## Calculated density, volume per atom and formation energy for crystals that contain lanthanum

Calculations with MACE-MPA-0 in MACE 0.3.16 were carried out for 12 crystals that contain lanthanum, and the resulting density, volume per atom and formation energy are tabulated below. Values of the mean atomic mass derive from the formula rather than from the calculations.

| crystal | structure | density (g/cm³) | volume per atom (Å³) | mean atomic mass (u) | formation energy (eV/atom) |
|---|---|---|---|---|---|
| LaScO3 | R3c | 5.6 | 13.63 | 46.37 | -3.666 |
| LaYSc2O6 | R32 | 5.2 | 13.14 | 41.37 | -3.623 |
| LaLuO3 | P3m1 | 8.2 | 14.67 | 72.38 | -3.616 |
| KLaHf2O6 | Amm2 | 7.4 | 14.11 | 63.10 | -3.454 |
| NaLa2TaO6 | P2_1/c | 6.7 | 14.30 | 57.78 | -3.255 |
| LaGdSeO2 | P3m1 | 6.9 | 19.61 | 81.43 | -3.204 |
| LaScNb2O8 | I-4 | 5.3 | 12.98 | 41.47 | -3.157 |
| La2ZrPbO6 | R32 | 6.4 | 17.35 | 67.22 | -2.814 |
| La5Y3H8O8 | P-4m2 | 5.3 | 14.40 | 45.72 | -2.353 |
| Ba2LaInCu2O7 | Pmm2 | 6.4 | 15.40 | 59.04 | -2.094 |
| LaNbS4 | I4_1/a | 4.0 | 24.70 | 60.01 | -1.332 |
| LaPbP | P-6m2 | 7.8 | 26.73 | 125.69 | -0.541 |

Where the volume per atom is larger, the formation energy is usually higher too. An exception is LaLuO3: its volume per atom is larger than that of LaScNb2O8 (14.67 Å³ against 12.98 Å³), yet its formation energy is lower (-3.616 eV/atom against -3.157 eV/atom). A similar volume per atom does not imply a similar formation energy: LaLuO3 and La5Y3H8O8 have 14.67 Å³ and 14.40 Å³ but -3.616 eV/atom and -2.353 eV/atom.